### Calculated minimum direct gaps for crystals of space group R-3m

These 10 crystals of space group R-3m are listed with their minimum direct gaps, which we calculated with HSEsol in VASP 6.6.1. The atoms sit where a prior PBEsol relaxation put them. The mean atomic mass is not a calculated result. It follows directly from the formula.

| crystal | mean atomic mass (u) | minimum direct gap (eV) |
|---|---|---|
| Zn2Al3GaO8 | 29.24 | 5.402 |
| RbLaO2 | 64.09 | 4.752 |
| LaAgO2 | 69.69 | 4.312 |
| NaCoO2 | 28.48 | 3.959 |
| RbLaS2 | 72.12 | 3.656 |
| Mg2Pt3O8 | 58.60 | 3.477 |
| RbLaSe2 | 95.58 | 3.327 |
| CuRhO2 | 49.61 | 2.999 |
| CsLaTe2 | 131.75 | 2.668 |
| Sc3AlN4 | 27.23 | 2.607 |

- Looking at minimum direct gap, the range runs from 2.607 eV for Sc3AlN4 up to 5.402 eV for Zn2Al3GaO8.
- Sorting by minimum direct gap does not put the mean atomic mass in any recognisable order.
- The 6 crystals that contain oxygen have a mean minimum direct gap of 4.150 eV. For the others it is 3.065 eV.
- RbLaO2 4.752 eV, RbLaS2 3.656 eV, RbLaSe2 3.327 eV: going down the group, the minimum direct gap falls at every step.